In this exercise we look at 14 crystals of space group P6_3mc. Their lattice parameter a and elastic constant C11 were calculated with PBE+D3(BJ), using VASP, and are listed in the table.

| crystal | a (Å) | C11 (GPa) |
|---|---|---|
| LaTeCl | 4.7498 | 62 |
| Ga2TeSe | 3.9339 | 78 |
| HfTe2 | 3.8830 | 73 |
| GaSe | 3.7717 | 93 |
| HfSe2 | 3.7165 | 118 |
| Ga2SeS | 3.6797 | 100 |
| HfS2 | 3.6014 | 144 |
| GeSeS | 3.5053 | 125 |
| TiTeS | 3.4862 | 79 |
| MoTeSe | 3.3860 | 159 |
| TaSeS | 3.3623 | 181 |
| TiS2 | 3.3588 | 141 |
| HfO2 | 3.2388 | 380 |
| MoSeS | 3.2116 | 208 |

A higher elastic constant C11 mostly goes with a smaller lattice parameter a in this table. Against this tendency, HfSe2 has a higher elastic constant C11 than TiTeS (118 GPa against 79 GPa) and still a larger lattice parameter a (3.7165 Å against 3.4862 Å). Splitting the table, the 5 crystals that contain tellurium give a mean elastic constant C11 of 90 GPa and the remaining ones 166 GPa. For HfO2 380 GPa, HfS2 144 GPa, HfSe2 118 GPa, HfTe2 73 GPa, where a single element moves down its group, the elastic constant C11 falls every time.